# Table of transverse speed of sound, volume per atom and band gap across crystals of space group I-42d

This memo covers 8 crystals of space group I-42d. Their transverse speed of sound, volume per atom and band gap come from HSE06 calculations run in the unnamed code and are given in the table that follows.

| crystal | transverse speed of sound (km/s) | volume per atom (Å³) | band gap (eV) |
|---|---|---|---|
| CO2 | 6.6 | 7.545 | 10.06 |
| SiO2 | 3.9 | 15.368 | 7.60 |
| Ga2SiS | 3.2 | 21.715 | 2.09 |
| AgAsN2 | 2.9 | 12.749 | 1.95 |
| GeO2 | 2.4 | 16.560 | 5.81 |
| LiGaSe2 | 2.2 | 23.413 | 3.16 |
| MgHgTe2 | 1.6 | 34.522 | 1.58 |
| SnO2 | 1.5 | 23.305 | 4.12 |

Of the crystals listed, CO2 has the highest transverse speed of sound (6.6 km/s) and SnO2 has the lowest transverse speed of sound (1.5 km/s). Sorting by transverse speed of sound and by volume per atom gives broadly opposite orders, since crystals with a higher transverse speed of sound tend to have a smaller volume per atom. A counterexample: SiO2 (transverse speed of sound 3.9 km/s, volume per atom 15.368 Å³) and AgAsN2 (transverse speed of sound 2.9 km/s, volume per atom 12.749 Å³). The transverse speed of sound of SiO2 is higher, yet its volume per atom is larger.